Calculated band gaps of crystals that contain oxygen

For 7 crystals that contain oxygen, band gaps were calculated with r2SCAN+D3(BJ) using GPAW 26.7.0. The results are given below. The crystal structures were relaxed with PBE beforehand. The mean atomic mass follows directly from the composition and is not a calculation result.

\begin{tabular}{lrrr}
\hline
crystal & structure & band gap (eV) & mean atomic mass (u) \\
\hline
AgBiO2 & Pmc2\_1 & 1.1 & 87.21 \\
InCuO2 & P6\_3/mmc & 0.5 & 52.59 \\
SiTeO4 & Cmmm & 0.5 & 36.61 \\
GeO2 & rutile & 1.8 & 34.88 \\
GeO2 & Pbcn & 2.0 & 34.88 \\
MgZnO2 & R3m & 2.1 & 30.42 \\
Si3GeO8 & C2/m & 4.3 & 23.74 \\
\hline
\end{tabular}

Where the mean atomic mass is higher, the band gap is usually smaller. The tendency does not hold for AgBiO2 compared with SiTeO4. With mean atomic mass values of 87.21 u and 36.61 u, their band gaps are 1.1 eV and 0.5 eV, so the band gap of AgBiO2 is larger. The mean band gap is 2.7 eV among the 3 crystals that contain germanium and 1.1 eV among the rest.